## Table of calculated maximum gap near the Fermi level and maximum atomic spin moment for point defects in crystals that contain tantalum

The table lists the calculated maximum gap near the Fermi level and maximum atomic spin moment of 7 point defects in crystals that contain tantalum. All values were obtained with TPSS in VASP. All calculations were performed on structures previously relaxed with r2SCAN.

```
crystal   crystal structure                                     defect  max. gap near the Fermi level (eV)  max. spin moment of an atom (μB)
TaCu3Se4              P-43m               Ta vacancy, cell of 31 atoms                               1.141                              0.11
LuYTa2O8                 P2                 Hf-doped, cell of 24 atoms                               4.021                              0.20
K2TaSbO6             P4/mmm                                    16.7% N                               0.369                              0.51
YTaO4                  P2/c                                    12.5% N                               2.270                              0.52
Y2TaNbO8                 C2  Y vacancy (site 1 of 2), cell of 23 atoms                               2.480                              0.55
TaVO5                  Pmm2                                      10% N                               0.320                              0.61
TaInO4                 P2/c                 Ir-doped, cell of 24 atoms                               1.662                              1.06
```

The maximum gap near the Fermi level does not follow the maximum atomic spin moment in any clear way for these crystals. The largest maximum atomic spin moment in the table is found for Ir-doped TaInO4, at 1.06 μB, and the smallest for the Ta vacancy in TaCu3Se4, at 0.11 μB. A similar maximum atomic spin moment does not imply a similar maximum gap near the Fermi level, as the comparison of K2TaSbO6 with 16.7% N (0.51 μB, 0.369 eV) with YTaO4 with 12.5% N (0.52 μB, 2.270 eV) shows.